**Computed band gaps across crystals with the zinc-blende structure**

Here are calculated values for 12 crystals with the zinc-blende structure, covering band gaps, obtained with HSE06 using PySCF. These calculations start from structures that had already been relaxed with PBEsol. The mean atomic mass does not depend on the calculations at all, as it is fixed by the formula.

| crystal | band gap (eV) | mean atomic mass (u) |
|---|---|---|
| AlP | 2.39 | 28.98 |
| HgTe | 0.00 | 164.09 |
| BN | 5.97 | 12.41 |
| TiC | 1.09 | 29.94 |
| TiGe | 0.57 | 60.25 |
| HgSe | 0.00 | 139.78 |
| GaP | 2.26 | 50.35 |
| AgCl | 2.01 | 71.66 |
| BSb | 1.27 | 66.28 |
| SiSn | 1.12 | 73.40 |
| GaN | 2.85 | 41.87 |
| CdSe | 1.23 | 95.69 |

On the whole, a larger band gap goes along with a lower mean atomic mass in this set. One pair that goes against the trend is AgCl and TiC. The band gap is 2.01 eV for AgCl and 1.09 eV for TiC, while the mean atomic mass is 71.66 u and 29.94 u, so the mean atomic mass of AgCl is higher despite its larger band gap.